Calculations with PET-OMat-S in UPET gave the substitution energy, change in volume per atom and distance to the site's neighbours of 9 point defects in crystals that contain carbon, which are listed in the table.

<table>
<tr><th>crystal</th><th>crystal structure</th><th>defect</th><th>substitution energy (eV)</th><th>change in volume (%)</th><th>mean distance to neighbours (Å)</th></tr>
<tr><td>GeSn2C</td><td>P3m1</td><td>Bi-doped, cell of 36 atoms</td><td>1.0</td><td>2.224</td><td>2.862</td></tr>
<tr><td>Zr2CN</td><td>R-3m</td><td>Cl-doped, cell of 32 atoms</td><td>1.1</td><td>2.248</td><td>2.526</td></tr>
<tr><td>HfTaCN</td><td>Cm</td><td>Bi-doped, cell of 24 atoms</td><td>7.3</td><td>3.279</td><td>2.444</td></tr>
<tr><td>Zr4WC5</td><td>R-3m</td><td>Hf-doped, cell of 40 atoms</td><td>-0.2</td><td>-0.029</td><td>2.308</td></tr>
<tr><td>TaNbC2</td><td>P4/mmm</td><td>Hf-doped, cell of 32 atoms</td><td>-1.2</td><td>0.514</td><td>2.255</td></tr>
<tr><td>TiNbC2</td><td>R-3m</td><td>Mo-doped, cell of 28 atoms</td><td>1.9</td><td>0.042</td><td>2.202</td></tr>
<tr><td>SiC</td><td>P3m1</td><td>P-doped, cell of 40 atoms</td><td>1.8</td><td>2.871</td><td>2.142</td></tr>
<tr><td>W2C</td><td>P-31m</td><td>Ti-doped, cell of 27 atoms</td><td>-1.7</td><td>-0.082</td><td>2.122</td></tr>
<tr><td>Si3GeSnC3</td><td>P3m1</td><td>N-doped, cell of 32 atoms</td><td>0.2</td><td>0.148</td><td>2.106</td></tr>
</table>

In most pairs of crystals, the one with the larger change in volume per atom also had the higher substitution energy. Bi-doped GeSn2C and Mo-doped TiNbC2 did not fit this. The change in volume per atom of Bi-doped GeSn2C was larger (2.224 % against 0.042 %), but its substitution energy, 1.0 eV, was lower than the 1.9 eV of Mo-doped TiNbC2. The largest change in volume per atom in the table belonged to Bi-doped HfTaCN (3.279 %), the smallest to Ti-doped W2C (-0.082 %).